**Calculated minimum optical phonon frequency and Young's modulus of crystals of four elements**

For 14 crystals of four elements, the table gives the minimum optical phonon frequency and Young's modulus. The calculations used PET-MAD-S 1.6 as implemented in UPET.

| crystal | min. optical phonon at Γ (cm⁻¹) | Young's modulus (GPa) |
|---|---|---|
| Cu2AgAu3Sn2 (Pm) | 31.0 | 44.91 |
| Mg2ZnCdSe4 (Pm) | 46.0 | 50.18 |
| Ga2In4Sb3As3 (P3m1) | 25.9 | 63.02 |
| LuAgAs4O12 (P-1) | −141.4 | 68.00 |
| Cd8Te4Se3S (C2/m) | 15.4 | 69.98 |
| Be3CdHgSe5 (Imm2) | 30.1 | 82.59 |
| Na2LiSb3S6 (P2/m) | −237.9 | 84.23 |
| Al5InAs3P3 (Cm) | 52.2 | 100.77 |
| Zn2BeSeS2 (Imm2) | 97.1 | 105.96 |
| ScVPb2O6 (Amm2) | 49.4 | 106.78 |
| NaNbSeS (P-6m2) | 47.5 | 112.98 |
| Sc2TiAgN4 (P-6m2) | 93.4 | 114.84 |
| AlGaInN3 (I4mm) | 101.9 | 262.75 |
| HfTaVC3 (C2/c) | 72.8 | 377.52 |

Of all entries, AlGaInN3 has the highest minimum optical phonon frequency (101.9 cm⁻¹). Na2LiSb3S6 has the lowest (−237.9 cm⁻¹). Where the minimum optical phonon frequency is higher, the Young's modulus is usually higher too.

Compare Cu2AgAu3Sn2 and Na2LiSb3S6. The minimum optical phonon frequency is 31.0 cm⁻¹ for Cu2AgAu3Sn2 and −237.9 cm⁻¹ for Na2LiSb3S6. The Young's modulus of Cu2AgAu3Sn2, 44.91 GPa, is nevertheless lower than that of Na2LiSb3S6, 84.23 GPa. A second deviation occurs for Mg2ZnCdSe4 and Cd8Te4Se3S. Although the minimum optical phonon frequency of Mg2ZnCdSe4 is higher (46.0 cm⁻¹ against 15.4 cm⁻¹), its Young's modulus is lower (50.18 GPa against 69.98 GPa).

In the table, imaginary phonon frequencies are given with a negative sign. Any structure with such a frequency is unstable in this form.